**Results for crystals of space group I4mm: density, formation energy and mean nearest-neighbour distance**

For 7 crystals of space group I4mm we compute the density, formation energy and mean nearest-neighbour distance with PET-MAD-S 1.6 in UPET. The table gives the values. Unlike the other columns, the mean atomic mass results from the formula alone.

```
crystal,density (g/cm³),formation energy (eV/atom),mean atomic mass (u),mean nearest-neighbour distance (Å)
Ir5Sn7,12.427,-0.29,149,2.656
CdPb2Te2Se,7.692,-0.52,143,3.038
BePb4Se4S,7.089,-0.54,119,2.586
CdSn4Te3S2,5.908,-0.33,103,2.870
W2MoSi5Ge,9.185,-0.29,75,2.592
W2MoSi3C3,9.421,0.35,65,2.004
ScGaInN3,6.713,-0.72,45,2.110
```

The largest value of the mean nearest-neighbour distance belongs to CdPb2Te2Se (3.038 Å) and the smallest to W2MoSi3C3 (2.004 Å). Sorting by mean nearest-neighbour distance, we find that the mean atomic mass mostly rises along with it.

CdPb2Te2Se departs from this tendency. Its mean nearest-neighbour distance is larger than that of Ir5Sn7 (3.038 Å against 2.656 Å), but its mean atomic mass is lower (143 u against 149 u). BePb4Se4S and W2MoSi5Ge have nearly the same mean nearest-neighbour distance (2.586 Å and 2.592 Å), but clearly different values of the mean atomic mass (119 u and 75 u).